Calculations with r2SCAN+D3(BJ) in VASP yield the mean nearest-neighbour distance and minimum direct gap of 8 crystals of two elements, which the table collects.

| crystal | structure | mean nearest-neighbour distance (Å) | minimum direct gap (eV) |
|---|---|---|---|
| SiO2 | P3_121 | 1.611 | 6.95 |
| CuCl | wurtzite | 2.281 | 1.04 |
| GeBr4 | P-43m | 2.281 | 2.78 |
| Li2S | rutile | 2.330 | 3.18 |
| SnCl4 | P2/c | 2.396 | 2.92 |
| SnBr4 | P2_1/c | 2.455 | 2.98 |
| KF | rock salt | 2.643 | 7.01 |
| ZrSe2 | P4_2/nmc | 2.673 | 0.84 |

The mean nearest-neighbour distance ranges from 1.611 Å for SiO2 to 2.673 Å for ZrSe2. The table shows no clear relation between mean nearest-neighbour distance and minimum direct gap. A nearly equal mean nearest-neighbour distance, 2.643 Å for KF and 2.673 Å for ZrSe2, does not mean a similar minimum direct gap. The values are 7.01 eV and 0.84 eV.